# Crystals with the cubic Laves structure that contain silicon: calculated lattice parameter a and density

This table gives lattice parameter a and density for 16 crystals with the cubic Laves structure that contain silicon. The values are not measured. They were calculated with PBE, using VASP 6.6.1. The mean atomic mass in the table is not a result of the calculations. It follows directly from the chemical formula.

```
crystal,a (Å),density (g/cm³),mean atomic mass (u)
Sc2Si,7.90,3.2,39
ScSi2,7.19,3.6,34
Si2Br,7.74,3.9,45
TiSi2,6.92,4.2,35
Ti2Si,7.29,4.3,41
Si2Se,7.49,4.3,45
Si2Ge,7.33,4.3,43
Y2Si,8.57,4.3,69
Si2I,8.01,4.7,61
SiGe2,7.74,5.0,58
Nb2Si,7.58,6.5,71
TlSi2,7.88,7.1,87
TaSi2,6.96,9.4,79
WSi2,6.83,10.0,80
Hf2Si,7.91,10.2,128
W2Si,7.41,12.9,132
```

The mean atomic mass does not follow the lattice parameter a in any clear way for these crystals. Sc2Si and TlSi2 have nearly the same lattice parameter a (7.90 Å and 7.88 Å), but clearly different mean atomic masses (39 u and 87 u). Volumes calculated with PBE are usually slightly larger than measured ones. The densities are therefore slightly too low.